Density, bulk modulus and elastic constant C33 of crystals that contain carbon

I ran PET-MAD-S 1.6 calculations in UPET 0.3.1 for 12 crystals that contain carbon, and the table collects the resulting density, bulk modulus and elastic constant C33.

| crystal | density (g/cm³) | bulk modulus (GPa) | C33 (GPa) |
|---|---|---|---|
| Ca3MgC4N8 (R-3m) | 2.3 | 71.16 | 215.25 |
| RbC8 (P6/mmm) | 2.5 | 84.87 | 54.13 |
| Si4Ge2SnC3 (P3m1) | 4.5 | 118.74 | 283.85 |
| TiNbC (R3m) | 6.2 | 163.38 | 279.71 |
| ZrWC (P3m1) | 11.1 | 210.54 | 378.94 |
| ZrHfCN (P-6m2) | 10.0 | 213.23 | 486.90 |
| ScTaC2 (R-3m) | 8.8 | 219.38 | 436.83 |
| Hf2Nb2CN3 (R-3m) | 10.8 | 238.94 | 391.03 |
| Hf3MoC4 (R-3m) | 11.9 | 245.99 | 417.41 |
| HfNb4C2N3 (R-3m) | 9.1 | 253.47 | 379.07 |
| Nb2VCN2 (P3m1) | 7.4 | 265.62 | 719.99 |
| HfWC2 (P4/mmm) | 14.4 | 295.26 | 656.81 |

If you compare elastic constants C33 and bulk moduli, the crystals with the higher elastic constants C33 mostly also have the higher bulk moduli. The trend does not hold everywhere. ZrHfCN has a higher elastic constant C33 than HfNb4C2N3 (486.90 GPa vs. 379.07 GPa), and still its bulk modulus (213.23 GPa) is lower than that of HfNb4C2N3 (253.47 GPa). Looking at the elastic constant C33, the range runs from 54.13 GPa for RbC8 up to 719.99 GPa for Nb2VCN2.